### Computed maximum gap near the Fermi level and maximum shift of a host atom for gallium interstitials

What follows is a set of 7 gallium interstitials, with the maximum gap near the Fermi level and maximum shift of a host atom of each worked out by calculation with PBE in the unnamed code.

```
crystal     crystal structure                                                                        defect  max. gap near the Fermi level (eV)  max. shift of a host atom (Å)
YGaIn2O6                   R3                                             Ga interstitial, cell of 41 atoms                                1.18                          0.535
GaN                  wurtzite  Ga interstitial, +0.75% biaxial strain in the (0001) plane, cell of 37 atoms                                1.00                          0.205
AlGaIn2N4                 I-4                                             Ga interstitial, cell of 33 atoms                                0.61                          0.659
Al5GaN6                    Cm                                             Ga interstitial, cell of 37 atoms                                1.19                          0.815
AlGaIn2O6               P-6m2                                             Ga interstitial, cell of 31 atoms                                0.93                          1.076
AlGa5In2N8                 Pm                                             Ga interstitial, cell of 33 atoms                                0.89                          0.870
GaAlN2                     Cm                                             Ga interstitial, cell of 49 atoms                                1.22                          0.883
```

As far as this table goes, the maximum shift of a host atom and the maximum gap near the Fermi level seem to be unrelated. The maximum shift of a host atom spans the range from 0.205 Å for the Ga interstitial in GaN to 1.076 Å for the Ga interstitial in AlGaIn2O6.